Listed here are 11 crystals that contain strontium together with their linear thermal expansion coefficient at 300 K and Young's modulus. The calculations used PET-OMAD-S as implemented in UPET 0.3.1. Unlike the other columns, the mean atomic mass needs no calculation beyond the formula.

```
crystal,mean atomic mass (u),linear thermal expansion at 300 K (×10⁻⁶/K),Young's modulus (GPa)
BaSr3 (Fm-3m),100,28,16
BaSr2Hg3 (P-3m1),152,25,41
SrHBr (P4/nmm),56,23,55
SrCaBrN (P2/m),55,18,82
BaSrCu4O4 (I-4m2),54,17,66
Sr4TeS3 (Pm-3m),72,17,72
SrCa3Se4 (Pm-3m),65,16,77
Sr4SeS3 (Pm-3m),66,15,76
Sr3CaSe4 (Pm-3m),77,15,72
SrPd2Si2 (I4/mmm),71,14,116
Sr2ZnN2 (I4/mmm),54,13,95
```

The Young's modulus is highest for SrPd2Si2 and lowest for BaSr3, at 116 GPa and 16 GPa respectively. On the whole, linear thermal expansion coefficient at 300 K runs against Young's modulus: where the Young's modulus is higher, the linear thermal expansion coefficient at 300 K tends to be smaller. Compare SrCaBrN with Sr3CaSe4. SrCaBrN has the higher Young's modulus, 82 GPa against 72 GPa, and still its linear thermal expansion coefficient at 300 K of 18 ×10⁻⁶/K is larger than the 15 ×10⁻⁶/K of Sr3CaSe4. The 3 crystals that contain barium have a mean Young's modulus of 41 GPa, the others one of 81 GPa.